For 8 crystals of space group P3m1 that contain tellurium we calculated the band gaps with PBE, running ABINIT, and the results are summarised below. Relaxation of the structures had been done with PBEsol ahead of these runs. The mean atomic mass column is derived from the formula and is not a result of the runs.

```
crystal      band gap (eV)  mean atomic mass (u)
HgCdTe2               0.00                   142
Cd3HgTe2Se2           0.00                   119
Hg2TeSe               0.00                   152
Cd2TeSe               0.26                   108
Zn2TeSe               0.57                    84
ZnCdTe2               0.86                   108
Mg2Cd2TeSe3           1.01                    80
Mg2TeS                1.64                    52
```

The series Zn2TeSe 0.57 eV, Cd2TeSe 0.26 eV, Hg2TeSe 0.00 eV changes one element down a group, and the band gap decreases each time. Crystals with a higher mean atomic mass tend to have a smaller band gap. The tendency does not hold for ZnCdTe2 against Zn2TeSe: the mean atomic mass is higher for ZnCdTe2 (108 u against 84 u), whereas its band gap is larger (0.86 eV against 0.57 eV). Splitting the table, the 3 crystals that contain mercury give a mean band gap of 0.00 eV, the remainder 0.87 eV.